For this report, the elastic constant C11, elastic constant C33 and shear modulus of 11 crystals that contain copper were calculated with MACE-MPA-0 using MACE, and the results are collected in the following table.

```
crystal     structure  C11 (GPa)  C33 (GPa)  shear modulus (GPa)
KNa2CuO2         I4mm      69.07      52.56                    8
CuPbTe2        P4/mmm      65.54      71.91                   16
Mg2GaCuTe4      I-42m      53.50      55.54                   16
Cu3PTe4         I-42m      64.11      66.07                   16
CuPdSn         I4/mmm     128.47     139.09                   30
Co3Cu3Sn2        R-3m     241.72     278.12                   33
TiCu           P4/mmm     129.35     146.37                   33
TiCu9Pt2       P4/mmm     184.05     155.54                   48
Cu5W           P6_322     275.69     273.61                   51
CoCuPt           P3m1     319.30     305.94                   73
CuIr          WC type     443.68     340.32                   92
```

- The elastic constant C33 and the elastic constant C11 appear to be linked, since a higher elastic constant C33 generally comes with a higher elastic constant C11 in this set.
- Cu3PTe4 does not follow this trend, however: its elastic constant C33 is higher than that of KNa2CuO2 (66.07 GPa against 52.56 GPa), yet its elastic constant C11, 64.11 GPa, is lower than the 69.07 GPa of KNa2CuO2.
- Of all the crystals in the table, CuIr has the highest elastic constant C11 at 443.68 GPa, while Mg2GaCuTe4 has the lowest elastic constant C11 at 53.50 GPa.
- The mean elastic constant C11 of the other crystals is 223.92 GPa, while the 3 that contain tellurium reach a mean of 61.05 GPa.